Elastic constant C12 and mean nearest-neighbour distance for a set of crystals that contain cobalt

I ran PBEsol calculations in the unnamed code for 14 crystals that contain cobalt, and the table below gives the elastic constant C12 and mean nearest-neighbour distance that came out of them.

```
crystal       structure  C12 (GPa)  mean nearest-neighbour distance (Å)
La2CoCuO6           R-3        155                                1.999
MgCo3O4          P4/mmm        181                                2.059
TiCo2Si2         I4/mmm        143                                2.316
FeCo2Ge         Heusler        188                                2.446
Al5Co4Ru         P4/mmm        131                                2.465
TiAlCoCu           P4mm        116                                2.495
Al4CoIr2           R-3m        134                                2.499
Al6Co3PtRu2      P4/mmm        169                                2.500
Al2CoRu          P4/mmm        137                                2.505
Ti2CoCuSb2          R3m         97                                2.513
Ta2Co            I4/mcm        195                                2.544
TiCo          CsCl type        146                                2.548
CoPt3        Cu3Au type        216                                2.708
Ta5CoMo4         P4/mmm        170                                2.733
```

As far as this table goes, the elastic constant C12 shows no clear dependence on the mean nearest-neighbour distance. The highest elastic constant C12 belongs to CoPt3 and the lowest elastic constant C12 belongs to Ti2CoCuSb2, with values of 216 GPa and 97 GPa.